## Computed substitution energy, change in volume per atom and distance to the site's neighbours of palladium-doped crystals

Calculations with r2SCAN, run in the unnamed code, gave the substitution energy, change in volume per atom and distance to the site's neighbours of 12 palladium-doped crystals, which are listed in the table.

```
crystal      crystal structure                                                              defect  substitution energy (eV)  change in volume (%)  mean distance to neighbours (Å)
Si3N4                     P31c                                          Pd-doped, cell of 28 atoms                      8.32                  2.78                             1.99
SiC                     P6_3mc                                          Pd-doped, cell of 48 atoms                      5.18                  1.27                             2.07
RuB2                      Pmmn                                          Pd-doped, cell of 48 atoms                      2.46                  0.51                             2.23
MgCu2GeTe4               I-42m                                          Pd-doped, cell of 32 atoms                      0.31                  0.50                             2.63
CuRh2Si                Heusler                                          Pd-doped, cell of 32 atoms                      0.21                  0.33                             2.56
Al3CuPt                   P3m1  Pd-doped, +2% biaxial strain in the (0001) plane, cell of 45 atoms                      0.72                  0.01                             2.68
TiPt3                 P6_3/mmc                                          Pd-doped, cell of 32 atoms                      0.19                 -0.10                             2.77
ZnTe               zinc blende                                          Pd-doped, cell of 32 atoms                      1.83                 -0.30                             2.64
Sr2AlGa3Au4               C222                                          Pd-doped, cell of 30 atoms                     -0.16                 -0.46                             2.53
LuInAu2                Heusler                                          Pd-doped, cell of 32 atoms                     -0.35                 -0.50                             2.94
AgAu7                    Fm-3m                                          Pd-doped, cell of 32 atoms                     -0.33                 -0.59                             2.89
InAs               zinc blende                                          Pd-doped, cell of 32 atoms                      1.94                 -1.33                             2.46
```

The substitution energy ranged from -0.35 eV for Pd-doped LuInAu2 to 8.32 eV for Pd-doped Si3N4, so these two crystals had the lowest and the highest substitution energy in the set. Across the table, the substitution energy was generally lower for crystals whose distance to the site's neighbours was larger. Comparing Pd-doped Al3CuPt with Pd-doped Sr2AlGa3Au4 went against the tendency: the distance to the site's neighbours of Pd-doped Al3CuPt was larger (2.68 Å against 2.53 Å), yet its substitution energy was higher (0.72 eV against -0.16 eV). Defects carried no charge in these calculations. Their energies were referenced to the pure elements, which served as the source and sink of the exchanged atoms.